The rows hold 12 crystals with the half-Heusler structure. Their maximum instantaneous d-shell moment and band gap are calculated values, obtained with PBEsol+DMFT in w2dynamics 1.1.5 on the bands of Quantum ESPRESSO 7.5. r2SCAN was used for the relaxation that preceded these calculations. DMFT describes the paramagnet at 600 K. The mean atomic mass is not a calculated result. It follows from the formula.

| crystal | max. instantaneous moment of a d shell (μB) | mean atomic mass (u) | band gap (eV) |
|---|---|---|---|
| ZrRuTe | 1.4 | 106.63 | 0.98 |
| TiPtSi | 1.6 | 90.34 | 0.87 |
| TiRuTe | 1.6 | 92.18 | 0.82 |
| NbRhSn | 1.7 | 104.84 | 0.69 |
| TiPdSn | 1.6 | 91.00 | 0.38 |
| ZrPdSn | 0.8 | 105.45 | 0.37 |
| LaNiBi | 1.0 | 135.53 | 0.31 |
| HfPdSn | 0.8 | 134.54 | 0.29 |
| PdPtSi | 0.8 | 109.86 | 0.00 |
| InAuPd | 0.7 | 139.40 | 0.00 |
| ZnNiSb | 0.9 | 81.94 | 0.00 |
| AlCoGe | 1.3 | 52.85 | 0.00 |

Down one group of the periodic table: TiPdSn 0.38 eV, ZrPdSn 0.37 eV, HfPdSn 0.29 eV. The band gap falls at each step. Crystals with a larger band gap tend to have a larger maximum instantaneous d-shell moment. ZrPdSn and AlCoGe go against this. ZrPdSn has the larger band gap (0.37 eV against 0.00 eV) but the smaller maximum instantaneous d-shell moment (0.8 μB against 1.3 μB). Compare also ZrRuTe and NbRhSn. ZrRuTe has the larger band gap: 0.98 eV, while NbRhSn has 0.69 eV. Its maximum instantaneous d-shell moment is nevertheless smaller: 1.4 μB, while NbRhSn has 1.7 μB. The 3 crystals that contain titanium have a mean band gap of 0.69 eV. The others average 0.29 eV.